Below are 11 films with (100) faces. Their ionisation energy, electron affinity and band gap were computed at the r2SCAN level with VASP 6.6.1.

```
crystal	crystal structure	film	ionisation energy (eV)	electron affinity (eV)	band gap (eV)
SrBrF(100)	P4/nmm	10.4 Å	6.1	1.13	4.93
BaMgSi(100)	P4/nmm	4.6 Å	1.9	1.42	0.49
PbHBrO(100)	Pnma	3.6 Å	6.2	3.11	3.09
InI(100)	Cmcm	4.7 Å	5.6	3.22	2.38
CdAg2SiS4(100)	I-42m	5.5 Å	6.2	3.36	2.79
ScTaO4(100)	I-4m2	5.9 Å	6.5	3.89	2.63
RbAuI3(100)	C2/m	5.9 Å	5.2	4.33	0.92
In3As2P(100)	Imm2	6.4 Å	5.2	4.43	0.80
AlIn2Sb3(100)	I-4m2	6.8 Å	4.9	4.54	0.33
TaNO(100)	P2_1/c	14.7 Å	7.1	5.08	1.99
FeHO2(100)	Pmn2_1	8.3 Å	5.9	5.27	0.60
```

For SrBrF(100) the band gap is 4.93 eV, the largest value in the table. For AlIn2Sb3(100) it is 0.33 eV, the smallest value. Next we compare the band gap with the ionisation energy. Crystals with a larger band gap mostly have a higher ionisation energy as well. An exception to the trend: SrBrF(100) has a larger band gap than TaNO(100) (4.93 eV against 1.99 eV), but a lower ionisation energy (6.1 eV against 7.1 eV).